We consider 6 crystals of space group P422 that contain tellurium. Their elastic constant C11, lattice parameter c and elastic constant C33, given in the table, are results of PET-OMat-S calculations carried out in UPET 0.3.1.

\begin{tabular}{lrrr}
\hline
crystal & C11 (GPa) & c (Å) & C33 (GPa) \\
\hline
TaNbTe8 & 39 & 6.6554 & 84.58 \\
TiWTe8 & 64 & 6.7221 & 75.90 \\
HfWTe8 & 57 & 6.8704 & 63.09 \\
ZrWTe8 & 60 & 6.9012 & 62.69 \\
ZrMoTe8 & 70 & 6.9610 & 60.08 \\
WSnTe8 & 46 & 8.0075 & 31.36 \\
\hline
\end{tabular}

Ordering the table by lattice parameter c gives precisely the reverse of the sequence obtained by ordering it by elastic constant C33. Of the crystals in the table, WSnTe8 has the largest lattice parameter c, at 8.0075 Å, and TaNbTe8 the smallest, at 6.6554 Å. Along TiWTe8 6.7221 Å, ZrWTe8 6.9012 Å, HfWTe8 6.8704 Å, where one element is replaced by the next one down its group, the lattice parameter c follows no steady direction.